**Crystals of space group P2/m: computed bulk modulus and density**

Collected here are the bulk modulus and density of 9 crystals of space group P2/m, as obtained from EAM calculations in LAMMPS. The mean atomic mass follows from the chemical formula alone and is not a result of the calculations.

```
crystal     bulk modulus (GPa)  mean atomic mass (u)  density (g/cm³)
CoNiPd2                    173                    83             10.4
Ni3CuPt2                   192                   105             14.6
CoNiCu2                    141                    61              8.8
Fe3Co8Pd                   160                    62              8.9
CoAg                       153                    83              9.7
Fe2Ni4CuPt                 164                    76             11.0
CoNi2Pd                    161                    71              9.7
Fe3NiAu4                   150                   127             14.9
Ni2Cu3Au3                  115                   112             13.7
```

No clear relation between density and bulk modulus appears in this table. Of all the entries, Ni3CuPt2 reaches the highest bulk modulus and Ni2Cu3Au3 the lowest bulk modulus, at 192 GPa and 115 GPa respectively.